This table contains calculated values of band gap, lattice parameter c, mean nearest-neighbour distance and lattice parameter b for 6 crystals of space group Pmmn. All calculations were done in VASP 6.6.1 using rVV10.

| crystal | band gap (eV) | c (Å) | mean nearest-neighbour distance (Å) | b (Å) |
|---|---|---|---|---|
| CdHgO2 | 0.00 | 6.98 | 2.3971 | 4.83 |
| TiClO | 0.00 | 7.46 | 2.1559 | 4.03 |
| GaSBr | 1.30 | 7.59 | 2.4868 | 5.19 |
| CoSBr | 0.00 | 7.83 | 2.3220 | 4.47 |
| CrSBr | 0.34 | 7.93 | 2.4520 | 4.77 |
| LuSBr | 2.66 | 7.95 | 2.7155 | 5.31 |

The mean nearest-neighbour distance and the lattice parameter b tend to increase together: crystals with a larger mean nearest-neighbour distance mostly have a larger lattice parameter b. CrSBr has a larger mean nearest-neighbour distance than CdHgO2 (2.4520 Å against 2.3971 Å), but its lattice parameter b is smaller (4.77 Å against 4.83 Å). The lattice parameter b is largest for LuSBr (5.31 Å) and smallest for TiClO (4.03 Å).